### Crystals that contain palladium: calculated density, volume per atom and formation energy

Using PBEsol calculations run in VASP, the density, volume per atom and formation energy were determined for 10 crystals that contain palladium. The results are shown below. Unlike the other columns, the mean atomic mass does not come from the calculations. It is fixed by the formula of each crystal.

\begin{tabular}{lrrrr}
\hline
crystal & density (g/cm³) & volume per atom (Å³) & formation energy (eV/atom) & mean atomic mass (u) \\
\hline
Fe2Pd (C2/m) & 9.871 & 12.2 & 0.107 & 72.70 \\
FeCo2Ni3Pd2 (Pm) & 9.981 & 11.7 & 0.047 & 70.33 \\
MnFeNi9Pd (Amm2) & 9.383 & 11.0 & -0.035 & 62.12 \\
FePd6Pt (P4/mmm) & 12.905 & 14.3 & -0.059 & 111.18 \\
LiPd3Pt6 (Pm) & 17.101 & 14.5 & -0.157 & 149.67 \\
PdSbSe (P2\_13) & 8.110 & 21.0 & -0.448 & 102.38 \\
Ti2V2PdSi3 (Pmmm) & 5.991 & 13.5 & -0.541 & 48.54 \\
ZrNb2PdSi4 (Pm) & 6.659 & 15.5 & -0.594 & 61.97 \\
MgPd (CsCl type) & 6.976 & 15.6 & -0.697 & 65.36 \\
CrPdO2 (C2/m) & 7.324 & 10.8 & -1.423 & 47.60 \\
\hline
\end{tabular}

On the whole, the formation energy follows the density, with crystals of higher density mostly showing a higher formation energy. A counterexample is provided by LiPd3Pt6, whose density of 17.101 g/cm³ is higher than the 9.871 g/cm³ of Fe2Pd, while its formation energy of -0.157 eV/atom is lower than that of Fe2Pd, which is 0.107 eV/atom.